The volume per atom, maximum zone-centre phonon frequency without LO shift, bulk modulus and minimum optical phonon frequency of crystals of space group Cm

In the table below are the volume per atom, maximum zone-centre phonon frequency without LO shift, bulk modulus and minimum optical phonon frequency of 10 crystals of space group Cm. These values were not taken from elsewhere but calculated by us with GFN1-xTB in tblite 0.8.0.

| crystal | volume per atom (Å³) | max. phonon at Γ, no LO shift (cm⁻¹) | bulk modulus (GPa) | min. optical phonon at Γ (cm⁻¹) |
|---|---|---|---|---|
| In7As3P4 | 27.159 | 343 | 60.9 | 26.64 |
| Ga5InP6 | 22.910 | 358 | 70.9 | 52.37 |
| Si3Ge4Sn3 | 25.851 | 361 | 68.1 | 32.13 |
| SiGe2Sn3 | 27.867 | 364 | 66.2 | 21.99 |
| AlGa6As5P2 | 23.227 | 385 | 57.6 | 54.00 |
| Al5In3P8 | 23.181 | 405 | 68.6 | 43.37 |
| Al3AsP2 | 21.423 | 407 | 69.4 | 63.78 |
| Si5Ge5PbC | 21.938 | 735 | 81.5 | 50.65 |
| HfTaSi8C10 | 12.012 | 775 | 180.8 | 86.92 |
| TaSi4C5 | 11.801 | 791 | 183.8 | 54.92 |

As the bulk modulus becomes higher, the volume per atom generally becomes smaller, though a few crystals may depart from this pattern. The comparison between SiGe2Sn3 and AlGa6As5P2 runs the other way. Although the bulk modulus of SiGe2Sn3 is higher, at 66.2 GPa against 57.6 GPa, its volume per atom is larger, at 27.867 Å³ against 23.227 Å³. Of all the entries, TaSi4C5 shows the highest bulk modulus, namely 183.8 GPa, and AlGa6As5P2 the lowest, namely 57.6 GPa.